**Distance to the site's neighbours and change in volume per atom for a set of point defects in crystals that contain molybdenum**

The table below lists the distance to the site's neighbours and change in volume per atom of 8 point defects in crystals that contain molybdenum, all calculated at the rev-vdW-DF2 level with VASP 6.6.1.

| crystal | crystal structure | defect | mean distance to neighbours (Å) | change in volume (%) |
|---|---|---|---|---|
| WMoS4 | P-6m2 | N-doped, −1% biaxial strain in the (0001) plane, cell of 24 atoms | 1.996 | −0.941 |
| W3MoTe2Se6 | P3m1 | 5.56% P | 2.408 | −0.628 |
| TaReMo2S8 | Pmm2 | Cl-doped, cell of 24 atoms | 2.496 | 0.694 |
| Mo2Te3Se | P2_1/m | 16.7% As | 2.531 | −5.189 |
| WMoTeS3 | P3m1 | As-doped, cell of 24 atoms | 2.560 | −0.174 |
| Mo4Te7S | P3m1 | 14.3% Cl | 2.613 | −2.959 |
| WMo3Te8 | P-6m2 | V-doped, cell of 36 atoms | 2.693 | −0.450 |
| Mo4Te7Se | P3m1 | Sb-doped, cell of 36 atoms | 2.741 | −0.984 |

As far as these crystals are concerned, the change in volume per atom and the distance to the site's neighbours seem to vary independently.